Electron affinity and surface energy computed for films that contain selenium

Below are the electron affinity and surface energy of 10 films that contain selenium. The calculations used PBEsol as implemented in GPAW 26.7.0.

| crystal | crystal structure | film | electron affinity (eV) | surface energy (J/m²) |
|---|---|---|---|---|
| Zn3TeSeS(100) | Imm2 | 4.0 Å | 3.3 | 0.3 |
| Ag2Se(100) | P2_12_12_1 | 9.0 Å | 4.3 | 0.3 |
| InCuSe2(11-20) | P3m1 | 8.1 Å | 4.4 | 0.3 |
| BeCdSeS(11-20) | R3m | 3.9 Å | 3.5 | 0.3 |
| CrAgTeSe(11-20) | R3m | 6.5 Å | 5.0 | 0.3 |
| GaInSeS(100) | Pmn2_1 | 7.7 Å | 4.6 | 0.4 |
| MgCdSe2(110) | I-42d | 12.7 Å | 4.2 | 0.4 |
| MgCd2Se3(100) | I-4m2 | 6.4 Å | 4.0 | 0.4 |
| PtGeSe(100) | Pca2_1 | 9.0 Å | 4.7 | 1.1 |
| CaSe(110) | rock salt | 10.4 Å | 2.6 | 0.9 |

The electron affinity ranges from 2.6 eV for CaSe(110) to 5.0 eV for CrAgTeSe(11-20). No clear trend links the electron affinity to the surface energy across these crystals.